Crystals of space group I-42d: density and volume per atom

This table holds density and volume per atom for 19 crystals of space group I-42d. The values come from PET-OMat-S calculations run in UPET 0.3.1. The mean atomic mass needs no calculation, since the formula already fixes it.

```
crystal  mean atomic mass (u)  density (g/cm³)  volume per atom (Å³)
GaAuTe2                 130.5            6.930                  31.3
ZnCdTe2                 108.2            5.488                  32.8
BeGeP2                   35.9            3.361                  17.7
NaInSe2                  73.9            3.867                  31.7
In2SbAs                 106.6            5.373                  32.9
SiS2                     30.7            2.194                  23.3
GeSnSb2                 108.7            6.746                  26.8
NaPN2                    20.5            3.091                  11.0
LiCuH2                   18.1            3.531                   8.5
AlCuS2                   38.7            3.433                  18.7
Zn2SeS                   60.4            4.595                  21.8
AlInP2                   50.9            3.616                  23.4
LiPN2                    16.5            2.888                   9.5
Si2GeC                   35.2            3.869                  15.1
CaSiP2                   32.5            2.472                  21.8
SiO2                     20.0            2.135                  15.6
Tl2GeTe                 152.2            6.845                  36.9
SiSe2                    62.0            3.701                  27.8
MgZnTe2                  86.2            4.470                  32.0
```

Crystals with a larger volume per atom mostly have a higher mean atomic mass as well. The tendency does not hold for NaInSe2 and GeSnSb2. The volume per atom of NaInSe2 is larger, at 31.7 Å³ against 26.8 Å³, but its mean atomic mass is lower: 73.9 u against 108.7 u. The largest volume per atom in the table belongs to Tl2GeTe, at 36.9 Å³. At the other end is LiCuH2, with 8.5 Å³.